# Crystals of three elements: calculated mean nearest-neighbour distance and band gap

For 9 crystals of three elements I calculated the mean nearest-neighbour distance and band gap with r2SCAN+D3(BJ), using VASP 6.6.1. The results are in the table. Unlike the other columns, the mean atomic mass came from the formula alone.

```
crystal           mean nearest-neighbour distance (Å)  mean atomic mass (u)  band gap (eV)
AlBN2 (P-4m2)                                   1.691                  16.5           3.63
MoH3F3 (R3m)                                    1.790                  22.3           2.87
Sb3S3O2 (I4/mmm)                                2.330                  61.7           0.00
AlIn3P4 (R3m)                                   2.468                  61.9           1.58
Al3InAs4 (P-43m)                                2.475                  61.9           1.90
Mo2Se3S (P-3m1)                                 2.486                  76.8           0.67
NbVSe4 (R3m)                                    2.548                  76.6           0.00
HgPbS2 (P3m1)                                   2.585                 118.0           0.00
GaInTe2 (P-6m2)                                 2.681                 109.9           0.63
```

Crystals with a higher mean atomic mass mostly had a larger mean nearest-neighbour distance as well. This did not hold for Mo2Se3S compared with NbVSe4. With a higher mean atomic mass of 76.8 u against 76.6 u, Mo2Se3S still had a smaller mean nearest-neighbour distance, 2.486 Å against 2.548 Å. The mean nearest-neighbour distance ranged from 1.691 Å for AlBN2 up to 2.681 Å for GaInTe2.